The maximum atomic spin moment and degree of spin polarisation near the Fermi level of 15 crystals of space group P4mm that contain platinum were calculated with PBEsol, using FLEUR, and are given in the table. Before these runs, each structure was relaxed with PBE.

```
crystal      max. spin moment of an atom (μB)  degree of spin polarisation (%)
TiPdPt2                                  0.25                                1
Ni2PdPt                                  0.81                               59
AlCoCuPt                                 1.05                               46
Co2Cu4PdPt                               1.82                               51
CoNi2Pt                                  1.86                               69
FeCo2Ni4Pt                               2.79                               61
FeCoNiPt                                 2.83                               64
FeNi4Pd2Pt                               3.02                               60
MnCoPdPt                                 3.16                               14
MnCoPtRu                                 3.29                               10
MnFe4Ni3Pt2                              3.32                               47
Mn3Co3Pt2                                3.44                               32
MnFeCoPt                                 3.45                               54
MnFeNi3Pt3                               3.46                               33
MnNi3Pt3Ru                               3.52                               14
```

Sorting by maximum atomic spin moment gives no clear trend in degree of spin polarisation near the Fermi level.